In the table below, 8 crystals of space group P4/mmm are listed together with their volume per atom, maximum zone-centre phonon frequency without LO shift and heat capacity at 300 K, which were calculated with PBEsol using VASP. The mean atomic mass is included for reference. It is obtained from the formula, not from the calculations.

```
crystal  volume per atom (Å³)  mean atomic mass (u)  max. phonon at Γ, no LO shift (cm⁻¹)  isobaric heat capacity at 300 K (J/(K·mol of atoms))
AgRu3                   14.16                 102.8                                   208                                                  25.2
Hg2Pt                   21.92                 198.8                                   168                                                  25.1
NiCu                    10.79                  61.1                                   289                                                  24.4
InPt5P                  15.54                 160.2                                   351                                                  24.4
Al3Ag                   16.25                  47.2                                   292                                                  24.4
TiNbC2                  10.50                  41.2                                   621                                                  18.1
PdRh                    14.00                 104.7                                   233                                                  25.3
VPd                     13.61                  78.7                                   240                                                  24.4
```

For most entries, a higher heat capacity at 300 K is accompanied by a lower maximum zone-centre phonon frequency without LO shift. This does not hold for PdRh and Hg2Pt. The heat capacity at 300 K of PdRh is higher (25.3 J/(K·mol of atoms) against 25.1 J/(K·mol of atoms)), but its maximum zone-centre phonon frequency without LO shift is higher (233 cm⁻¹ against 168 cm⁻¹). Of the crystals listed, PdRh has the highest heat capacity at 300 K, at 25.3 J/(K·mol of atoms), and TiNbC2 the lowest, at 18.1 J/(K·mol of atoms).